Substitution energy and maximum atomic spin moment of point defects in crystals that contain oxygen

The table holds calculated substitution energy and maximum atomic spin moment of 14 point defects in crystals that contain oxygen. Method: r2SCAN. Program: unnamed code.

```json
[
  {"crystal": "Sr3V2O8", "crystal structure": "R-3m", "defect": "Lu-doped, cell of 26 atoms", "substitution energy (eV)": 1.02, "max. spin moment of an atom (μB)": 0.7},
  {"crystal": "Ta2O5", "crystal structure": "C2/c", "defect": "Na-doped, cell of 28 atoms", "substitution energy (eV)": 13.37, "max. spin moment of an atom (μB)": 1.3},
  {"crystal": "PbTiO3", "crystal structure": "P4mm", "defect": "Sc-doped, cell of 40 atoms", "substitution energy (eV)": -3.79, "max. spin moment of an atom (μB)": 0.2},
  {"crystal": "HfPbO3", "crystal structure": "R3c", "defect": "Al-doped, cell of 30 atoms", "substitution energy (eV)": -0.41, "max. spin moment of an atom (μB)": 0.2},
  {"crystal": "TaInO4", "crystal structure": "P2/c", "defect": "Zn-doped, cell of 24 atoms", "substitution energy (eV)": 3.08, "max. spin moment of an atom (μB)": 0.1},
  {"crystal": "MnHO2", "crystal structure": "P2_1/c", "defect": "Cl-doped, cell of 32 atoms", "substitution energy (eV)": 2.79, "max. spin moment of an atom (μB)": 3.9},
  {"crystal": "LaGaO3", "crystal structure": "R-3c", "defect": "Cd-doped, cell of 30 atoms", "substitution energy (eV)": 4.70, "max. spin moment of an atom (μB)": 0.1},
  {"crystal": "La2MgMnO6", "crystal structure": "R-3", "defect": "Li-doped, cell of 40 atoms", "substitution energy (eV)": 3.45, "max. spin moment of an atom (μB)": 2.5},
  {"crystal": "AlGaO3", "crystal structure": "R3c", "defect": "Pb-doped, cell of 40 atoms", "substitution energy (eV)": 8.66, "max. spin moment of an atom (μB)": 0.1},
  {"crystal": "MgMoO4", "crystal structure": "C2/m", "defect": "Cu-doped, cell of 24 atoms", "substitution energy (eV)": 5.32, "max. spin moment of an atom (μB)": 0.7},
  {"crystal": "NbAlO4", "crystal structure": "Pbcn", "defect": "N-doped, cell of 48 atoms", "substitution energy (eV)": 5.05, "max. spin moment of an atom (μB)": 0.6},
  {"crystal": "MgWO4", "crystal structure": "P2/c", "defect": "Ag-doped, cell of 24 atoms", "substitution energy (eV)": 6.90, "max. spin moment of an atom (μB)": 0.5},
  {"crystal": "SrO2", "crystal structure": "Cmcm", "defect": "Y-doped, cell of 36 atoms", "substitution energy (eV)": -1.93, "max. spin moment of an atom (μB)": 0.5},
  {"crystal": "Ti2FeCuO6", "crystal structure": "R3", "defect": "Ta-doped, cell of 40 atoms", "substitution energy (eV)": 0.54, "max. spin moment of an atom (μB)": 3.8}
]
```

No clear link between the maximum atomic spin moment and the substitution energy appears here. The defects carry no charge. Their energies assume atoms are exchanged with the pure elements.